## Results for crystals of space group P2_1/m that contain nitrogen: volume per atom and lattice parameter b

The table lists volume per atom and lattice parameter b for 7 crystals of space group P2_1/m that contain nitrogen, calculated with PBEsol in SIESTA 5.4.2.

```
crystal  volume per atom (Å³)  b (Å)
Si2GeN4                  11.2  2.975
Ge2SiN4                  11.9  3.040
ZrSi2N4                  12.5  3.060
Ge2SnN4                  14.0  3.218
YSc2N3                   12.3  3.259
GeSn2N4                  15.5  3.342
HfSn2N4                  16.2  3.515
```

HfSn2N4 shows the largest volume per atom here (16.2 Å³), while Si2GeN4 shows the smallest (11.2 Å³). A larger lattice parameter b mostly goes with a larger volume per atom. An exception: YSc2N3 has the larger lattice parameter b (3.259 Å against 3.060 Å for ZrSi2N4) but a smaller volume per atom (12.3 Å³ against 12.5 Å³). Averaged over the 3 crystals that contain tin, the volume per atom is 15.2 Å³. For the rest it is 12.0 Å³.